Change in volume per atom, maximum gap near the Fermi level and distance to the site's neighbours for tellurium-doped crystals

We calculated the change in volume per atom, maximum gap near the Fermi level and distance to the site's neighbours of 14 tellurium-doped crystals. The method was r2SCAN, and the program was the unnamed code. The results are in the table.

```
crystal     crystal structure                      defect  change in volume (%)  max. gap near the Fermi level (eV)  mean distance to neighbours (Å)
SiO2                    I-42d  Te-doped, cell of 24 atoms                 1.973                               4.505                           1.9566
Ta2O5                    C2/c  Te-doped, cell of 28 atoms                 0.897                               1.744                           2.0509
Ge3N4                  P6_3/m  Te-doped, cell of 28 atoms                 1.478                               1.339                           2.0942
In2O3                    R-3c  Te-doped, cell of 40 atoms                 1.694                               1.172                           2.1915
CuPN2                   I-42d  Te-doped, cell of 32 atoms                 6.139                               0.401                           2.3703
Hf3N4                   I-43d  Te-doped, cell of 56 atoms                 0.983                               1.377                           2.3967
GeS2                    I-42d  Te-doped, cell of 48 atoms                 1.744                               2.307                           2.5394
Ga2AsP                  P-4m2  Te-doped, cell of 32 atoms                 2.435                               1.322                           2.6727
Na2Ge3P3                 C2/m  Te-doped, cell of 48 atoms                 1.383                               1.268                           2.7055
Ga2In2AsP3               Cmm2  Te-doped, cell of 32 atoms                 2.410                               0.929                           2.7716
CdGeP2                  I-42d  Te-doped, cell of 40 atoms                 1.247                               0.986                           2.7797
ZnCdAs4                  F222  Te-doped, cell of 24 atoms                 2.367                               0.662                           2.7865
RbGaSbH                  P3m1  Te-doped, cell of 36 atoms                 1.199                               0.902                           2.7960
CdSe                 wurtzite  Te-doped, cell of 36 atoms                 1.825                               0.575                           2.9663
```

A larger maximum gap near the Fermi level generally went with a smaller distance to the site's neighbours. This was a tendency, not a strict rule. The tendency failed for Te-doped CdGeP2 and Te-doped CuPN2. Te-doped CdGeP2 had a larger maximum gap near the Fermi level (0.986 eV against 0.401 eV). But its distance to the site's neighbours of 2.7797 Å was larger than the 2.3703 Å of Te-doped CuPN2.

Another case went against the trend. We compared Te-doped GeS2 with Te-doped Ge3N4. The maximum gap near the Fermi level was larger for Te-doped GeS2 (2.307 eV against 1.339 eV). The distance to the site's neighbours of Te-doped GeS2 was larger than that of Te-doped Ge3N4, though (2.5394 Å against 2.0942 Å). Te-doped Ge3N4 and Te-doped Ga2AsP had nearly the same maximum gap near the Fermi level, 1.339 eV and 1.322 eV. Their distance to the site's neighbours differed clearly: 2.0942 Å against 2.6727 Å.